Calculated minimum optical phonon frequency and c-axis Drude plasma energy of crystals that contain copper

For 8 crystals that contain copper, the minimum optical phonon frequency and c-axis Drude plasma energy were calculated with PBEsol using GPAW 26.7.0. The results are given in the table below.

```
crystal	structure	min. optical phonon at Γ (cm⁻¹)	c-axis Drude plasma energy (eV)
TiCu	P4/nmm	183.51	3.9
Al2CuRh	P3m1	90.66	6.3
FeCu	P4/mmm	195.23	6.5
Al2CuAg	P3m1	74.46	6.6
Al2CuAu	P3m1	72.52	6.7
Al2CuPt	P3m1	79.90	7.2
AlCu	R-3m	172.59	7.6
AlCu2Ag	P4mm	116.52	8.1
```

The c-axis Drude plasma energy and the minimum optical phonon frequency did not show any consistent trend with respect to each other in this set. For FeCu and Al2CuAg, the c-axis Drude plasma energy was almost equal, 6.5 eV versus 6.6 eV, while the minimum optical phonon frequency was 195.23 cm⁻¹ for FeCu and 74.46 cm⁻¹ for Al2CuAg.